## Computed minimum direct gaps of selected crystals that contain chlorine

For this report I calculated the minimum direct gaps of 8 crystals that contain chlorine, using LDA in VASP 6.6.1, and the results are gathered in the table below. Prior to the calculations reported here, each structure was relaxed with PBE+D3(BJ). The mean atomic mass is fixed by the formula, so it is not one of the calculated results.

\begin{tabular}{lrr}
\hline
crystal & mean atomic mass (u) & minimum direct gap (eV) \\
\hline
Re3Se4Cl (P-1) & 114 & 1.08 \\
BiSeCl (Pnma) & 108 & 1.59 \\
Ir2Br3Cl3 (Pm) & 91 & 1.08 \\
CuTe2Cl (P2\_1/c) & 89 & 0.72 \\
BiClO (P4/nmm) & 87 & 2.83 \\
CdBiClO2 (P2\_1/m) & 78 & 2.96 \\
HfCl4 (P2/c) & 64 & 3.75 \\
MgCdCl4 (P2/c) & 46 & 3.71 \\
\hline
\end{tabular}

Looking at the minimum direct gap, the two ends of the range are HfCl4 at 3.75 eV and CuTe2Cl at 0.72 eV. Crystals whose mean atomic mass is higher mostly turn out to have a smaller minimum direct gap. BiSeCl and CuTe2Cl are a case where the tendency fails, since BiSeCl has the higher mean atomic mass (108 u compared with 89 u) but a minimum direct gap that is larger (1.59 eV compared with 0.72 eV).